Calculated surface energy and mean nearest-neighbour distance of films that contain silicon

For 12 films that contain silicon, the table lists surface energy and mean nearest-neighbour distance as calculated at the r2SCAN level in the unnamed plane-wave code.

| crystal | crystal structure | film | surface energy (J/m²) | mean nearest-neighbour distance (Å) |
|---|---|---|---|---|
| MgSiO3(110) | Cmcm | 5.2 Å | 1.09 | 1.7519 |
| SnSiO4(010) | Cmmm | 16.3 Å | 1.45 | 1.8390 |
| MoSiC2(11-20) | P6_3mc | 6.2 Å | 1.93 | 1.8636 |
| Si2GeSnC2(100) | Imm2 | 6.2 Å | 1.64 | 1.9867 |
| Si7C(010) | Cm | 5.4 Å | 1.33 | 2.0789 |
| NiPtSi2(010) | Pmn2_1 | 5.4 Å | 1.92 | 2.3110 |
| NiPdSi2(010) | Pmc2_1 | 5.9 Å | 1.88 | 2.3282 |
| TiVSi4(010) | Amm2 | 8.7 Å | 1.88 | 2.4459 |
| ThOs2Si2(100) | I4/mmm | 4.2 Å | 2.42 | 2.4798 |
| WMo2Si6(001) | C222 | 19.7 Å | 2.05 | 2.5206 |
| LaPt2Si2(110) | P4/nmm | 6.4 Å | 1.34 | 2.5628 |
| BaSi2(001) | P4_332 | 8.3 Å | 0.77 | 2.6624 |

- The surface energy and the mean nearest-neighbour distance do not follow each other in any clear way here.
- The surface energy is highest for ThOs2Si2(100) and lowest for BaSi2(001).
- With surface energy values of 1.33 J/m² and 1.34 J/m², Si7C(010) and LaPt2Si2(110) are almost equal in this respect, yet their mean nearest-neighbour distance differs clearly: 2.0789 Å against 2.5628 Å.